Point defects in crystals that contain silicon: change in volume per atom and distance to the site's neighbours

In this example we look at 15 point defects in crystals that contain silicon. For each of them the table gives the change in volume per atom and distance to the site's neighbours, all calculated with CHGNet 0.3.0 using the chgnet package.

| crystal | crystal structure | defect | change in volume (%) | mean distance to neighbours (Å) |
|---|---|---|---|---|
| Ti2TaSiC2 | P3m1 | 25% Ga | 1.2 | 2.85 |
| ZrTiSi4 | P2_1/m | Hf-doped, cell of 24 atoms | -0.3 | 2.82 |
| Co4Si3Ge | R3 | 6.25% Pt | 2.5 | 2.66 |
| Si9Sn | I-4m2 | Sb-doped, cell of 50 atoms | 0.3 | 2.65 |
| Si5Sn | C2/m | Al-doped, cell of 36 atoms | -0.9 | 2.50 |
| Si4Ge | Cm | 16.7% Ga | 0.1 | 2.46 |
| SiGe | zinc blende | 3.7% As | -0.2 | 2.43 |
| Si5Ge | C2/m | 10% As | 0.7 | 2.43 |
| Si2N2O | Cmc2_1 | P-doped, cell of 30 atoms | 2.1 | 2.12 |
| Al2CuSiN4 | P-6m2 | Ag-doped, cell of 32 atoms | 1.8 | 2.04 |
| Si4GeSnC2 | Pm | As-doped, cell of 32 atoms | -0.2 | 2.01 |
| SiC | P6_3mc | 12.5% N | 0.1 | 1.96 |
| Si5GeN8 | I-4 | 6.25% C | 1.2 | 1.81 |
| SiO2 | Ima2 | 4.17% N | 1.1 | 1.67 |
| Si3C | C2/m | 12.5% B | 1.0 | 1.58 |

Reading down the column, we find that the change in volume per atom is largest for Co4Si3Ge with 6.25% Pt, at 2.5 %, and smallest for Al-doped Si5Sn, at -0.9 %. Knowing the distance to the site's neighbours of a crystal in this table does not tell us much about its change in volume per atom, since the two show no clear relation here. Averaged over the 3 crystals that contain nitrogen, the change in volume per atom is 1.7 %. For all the other crystals, the average is 0.5 %.